**Crystals of space group P6/mmm: mean nearest-neighbour distance and density**

This table gives the mean nearest-neighbour distance and density of 12 crystals of space group P6/mmm. The figures were calculated, using CHGNet 0.3.0 within the chgnet package. The mean atomic mass in the table is not a calculated result. It follows directly from the chemical formula.

```json
[
  {"crystal": "CaMg9Co2", "mean nearest-neighbour distance (Å)": 2.722, "mean atomic mass (u)": 31, "density (g/cm³)": 2.4},
  {"crystal": "ZrP2", "mean nearest-neighbour distance (Å)": 2.554, "mean atomic mass (u)": 51, "density (g/cm³)": 5.3},
  {"crystal": "SrScCu10", "mean nearest-neighbour distance (Å)": 2.548, "mean atomic mass (u)": 64, "density (g/cm³)": 7.1},
  {"crystal": "TiCo6Ge6", "mean nearest-neighbour distance (Å)": 2.436, "mean atomic mass (u)": 64, "density (g/cm³)": 8.2},
  {"crystal": "LaCu5", "mean nearest-neighbour distance (Å)": 2.604, "mean atomic mass (u)": 76, "density (g/cm³)": 8.0},
  {"crystal": "LaNi2", "mean nearest-neighbour distance (Å)": 2.607, "mean atomic mass (u)": 85, "density (g/cm³)": 7.5},
  {"crystal": "ZrMn6Sn6", "mean nearest-neighbour distance (Å)": 2.742, "mean atomic mass (u)": 87, "density (g/cm³)": 8.3},
  {"crystal": "LaGa3Pd2", "mean nearest-neighbour distance (Å)": 2.748, "mean atomic mass (u)": 93, "density (g/cm³)": 8.2},
  {"crystal": "LaPd5", "mean nearest-neighbour distance (Å)": 2.780, "mean atomic mass (u)": 112, "density (g/cm³)": 9.8},
  {"crystal": "CdHg2", "mean nearest-neighbour distance (Å)": 3.076, "mean atomic mass (u)": 171, "density (g/cm³)": 11.3},
  {"crystal": "PrHg2", "mean nearest-neighbour distance (Å)": 3.076, "mean atomic mass (u)": 181, "density (g/cm³)": 11.3},
  {"crystal": "LaPt5", "mean nearest-neighbour distance (Å)": 2.795, "mean atomic mass (u)": 186, "density (g/cm³)": 16.1}
]
```

The mean nearest-neighbour distance hardly separates LaPd5 (2.780 Å) from LaPt5 (2.795 Å). The mean atomic mass, by contrast, does: 112 u against 186 u. The mean nearest-neighbour distance and the mean atomic mass tend to rise together: a larger mean nearest-neighbour distance mostly goes with a higher mean atomic mass. The trend does not hold for CaMg9Co2 and SrScCu10. Although the mean nearest-neighbour distance of CaMg9Co2 is larger (2.722 Å against 2.548 Å), its mean atomic mass of 31 u is lower than the 64 u of SrScCu10.